### Calculated volume per atom and density of crystals of space group R-3m

For 7 crystals of space group R-3m, the volume per atom and density were calculated with SevenNet-0 using SevenNet, and the results are given below. The mean atomic mass is taken from the formula rather than from the calculations.

| crystal | volume per atom (Å³) | mean atomic mass (u) | density (g/cm³) |
|---|---|---|---|
| NaPt4Sb2 | 20.75 | 149.55 | 11.966 |
| Mg2ZnCdS4 | 18.26 | 44.33 | 4.030 |
| NaLiSb2F12 | 17.24 | 31.34 | 3.019 |
| Ca3Ta4SnO14 | 13.49 | 53.94 | 6.638 |
| NiRu | 12.57 | 79.88 | 10.550 |
| CoRu | 12.43 | 80.00 | 10.685 |
| MnNi | 10.86 | 56.82 | 8.691 |

The volume per atom is largest for NaPt4Sb2 (20.75 Å³) and smallest for MnNi (10.86 Å³). Sorting the crystals by volume per atom reveals no clear pattern in the mean atomic mass. Whether each of these crystals can be made is not shown by such calculations. Some exist only on paper.